### Lattice parameter b and volume per atom of crystals of space group P2/m that contain nitrogen

For 8 crystals of space group P2/m that contain nitrogen, the lattice parameter b and volume per atom were calculated with PBEsol using VASP. The results are given in the table.

```
crystal  b (Å)  volume per atom (Å³)
Zr6CN5   3.236                11.971
Ta6CN5   3.118                10.602
Zr5HfN6  3.212                11.729
V6CN5    2.889                 8.519
Nb6CN5   3.101                10.591
ZrHfCN   3.242                12.042
TaNb7N8  3.086                10.507
TiCrN2   2.963                 8.887
```

In this table, the volume per atom increases strictly in the same order as the lattice parameter b. Along V6CN5 2.889 Å, Nb6CN5 3.101 Å, Ta6CN5 3.118 Å, where only one element changes, going down its group, the lattice parameter b increases monotonically.